This brief covers 15 films with (010) faces. For each, it gives surface energy and mean nearest-neighbour distance. The values come from LDA calculations run in VASP.

| crystal | crystal structure | film | surface energy (J/m²) | mean nearest-neighbour distance (Å) |
|---|---|---|---|---|
| Li2CuO2(010) | Immm | 3.6 Å | 0.8 | 1.843 |
| Ta2O5(010) | Cmmm | 19.3 Å | 0.9 | 1.923 |
| Os2P2NCl(010) | Pc | 5.6 Å | 0.6 | 2.008 |
| ScInN2(010) | C2/m | 6.4 Å | 2.3 | 2.107 |
| PtSi(010) | Pnma | 7.2 Å | 1.8 | 2.364 |
| GaIn2AsP2(010) | Imm2 | 6.1 Å | 0.9 | 2.432 |
| TiSi2(010) | Fddd | 8.1 Å | 2.3 | 2.479 |
| Al3Sb2As(010) | Imm2 | 12.7 Å | 0.7 | 2.516 |
| Ti3AlCu2(010) | Pmmn | 4.2 Å | 2.3 | 2.529 |
| CdNiPt2(010) | C2/m | 5.5 Å | 2.1 | 2.539 |
| TiSiGe(010) | Fdd2 | 6.4 Å | 2.1 | 2.572 |
| LiSbSe2(010) | Cm | 5.6 Å | 0.3 | 2.576 |
| TiSi(010) | Cmmm | 4.1 Å | 1.3 | 2.585 |
| AlIn2SbAs2(010) | Imm2 | 6.4 Å | 0.7 | 2.589 |
| SrLiSb(010) | Pnma | 7.1 Å | 0.8 | 2.854 |

Knowing the mean nearest-neighbour distance of a crystal here says little about its surface energy. Al3Sb2As(010) and Ti3AlCu2(010) match closely in mean nearest-neighbour distance (2.516 Å, 2.529 Å). They part clearly in surface energy (0.7 J/m², 2.3 J/m²). The 4 crystals that contain antimony have a mean surface energy of 0.6 J/m². The others average 1.6 J/m².